For 15 crystals of space group Pm that contain sulfur, the table gives the density, band gap and mean nearest-neighbour distance that PBE calculations in SIESTA 5.4.2 yield.

```
crystal       density (g/cm³)  band gap (eV)  mean nearest-neighbour distance (Å)
Ge2SeSO6                 3.53          2.321                                 1.76
SrPbS2O6                 4.99          3.659                                 1.79
Nb2AlCoS2                6.02          0.000                                 2.36
Zn4SeS3                  4.36          1.927                                 2.36
Zn8TeSe2S5               4.46          0.794                                 2.41
Mn3HgSeS3                4.71          0.340                                 2.46
Zn3HgTeSe2S              5.64          0.000                                 2.52
Cd4SeS3                  4.89          1.026                                 2.56
MgHg3SeS3                6.13          0.223                                 2.57
CdGeS2                   4.96          0.000                                 2.57
Cd3HgSeS3                5.54          0.576                                 2.57
Hg4SeS3                  7.53          0.000                                 2.57
CdHg5S6                  6.64          0.000                                 2.60
Mg2Hg2TeSe2S             5.40          0.191                                 2.61
Sn2Pb2Te2SeS             6.73          0.329                                 3.06
```

The lowest density belongs to Ge2SeSO6 (3.53 g/cm³), the highest density to Hg4SeS3 (7.53 g/cm³). As a rule, the band gap is smaller where the density is higher. The tendency does not hold for Sn2Pb2Te2SeS and CdGeS2. Although Sn2Pb2Te2SeS has a higher density (6.73 g/cm³ against 4.96 g/cm³), its band gap is larger than that of CdGeS2 (0.329 eV against 0.000 eV). With 4.99 g/cm³ and 4.96 g/cm³, SrPbS2O6 and CdGeS2 almost match in density, yet they reach a band gap of 3.659 eV and 0.000 eV.